## The net spin moments per atom of crystals that contain germanium

Using the unnamed code and r2SCAN+rVV10, we calculated the net spin moments per atom for 12 crystals that contain germanium, and the table shows the results. Before these calculations, the structures had been relaxed with r2SCAN. Unlike the other properties, the mean atomic mass needs no calculation beyond simple arithmetic, since it comes straight from the formula.

| crystal | structure | mean atomic mass (u) | net moment per atom (μB) |
|---|---|---|---|
| VCo2SiGe | Cmcm | 53.90 | 0.573 |
| Fe2SiGe | P2_1 | 53.10 | 0.598 |
| VCo2Ge2 | I4/mmm | 62.81 | 0.605 |
| Cr2GeO4F2 | Pnma | 30.96 | 0.667 |
| Mn4GeTe5 | R-3m | 93.04 | 1.999 |
| Ni2GeO4F2 | Pnma | 32.45 | 0.222 |
| Fe2Co3Ge | P-3m1 | 60.19 | 1.815 |
| V2GeO4F2 | Pnma | 30.72 | 0.444 |
| VCo6Ge6 | P6/mmm | 64.64 | 0.643 |
| V2Co4Si3Ge | Amm2 | 49.45 | 0.531 |
| V2Co4SiGe3 | Amm2 | 58.36 | 0.592 |
| FeGe | P2_13 | 64.24 | 1.000 |

Of all the crystals here, Mn4GeTe5 has the largest net spin moment per atom (1.999 μB) and Ni2GeO4F2 the smallest (0.222 μB). Look down the table and a trend appears: crystals whose net spin moment per atom is larger usually have a mean atomic mass that is higher. Compare Cr2GeO4F2 with VCo2SiGe. Cr2GeO4F2 has a larger net spin moment per atom, 0.667 μB against 0.573 μB, and still its mean atomic mass, at 30.96 u, is lower than that of VCo2SiGe, at 53.90 u. On average, the net spin moment per atom is 0.565 μB for the 6 crystals that contain vanadium and 1.050 μB for the others.